Change in volume per atom and distance to the site's neighbours of point defects in crystals that contain sulfur

The following 10 point defects in crystals that contain sulfur are listed with their change in volume per atom and distance to the site's neighbours, as calculated with PET-OMat-S in the program UPET 0.3.1.

```
crystal	crystal structure	defect	change in volume (%)	mean distance to neighbours (Å)
Ti5S8	C2/m	N-doped, cell of 26 atoms	-2.59	2.0642
WS3	ReO3 type	V-doped, cell of 32 atoms	-0.82	2.3120
Zn5SeS4	I-4	Al-doped, cell of 30 atoms	-0.12	2.3034
ZnCdSeS	P3m1	11.1% Sb	0.80	2.7431
ZnS	R3m	Ge-doped, cell of 40 atoms	1.07	2.4616
Zn2SeS	P3m1	16.7% As, +3% biaxial strain in the (0001) plane	0.44	2.4063
ReMoTe2S2	Imm2	12.5% As	0.33	2.5040
AuPS4	I-4	Hg-doped, cell of 24 atoms	4.18	2.5806
Hg5Te4S	R3m	8.33% Cl	0.55	3.1361
Zn2CdS3	P3m1	Cu-doped, cell of 36 atoms	-0.45	2.3508
```

On the whole, the change in volume per atom and the distance to the site's neighbours rise together: where the change in volume per atom is larger, the distance to the site's neighbours is mostly larger too. The trend does not hold everywhere. Compared with Hg5Te4S with 8.33% Cl, Ge-doped ZnS has a larger change in volume per atom (1.07 % against 0.55 %), but its distance to the site's neighbours is smaller (2.4616 Å against 3.1361 Å). Of the crystals in the table, Hg-doped AuPS4 has the largest change in volume per atom at 4.18 %, and N-doped Ti5S8 has the smallest, at -2.59 %.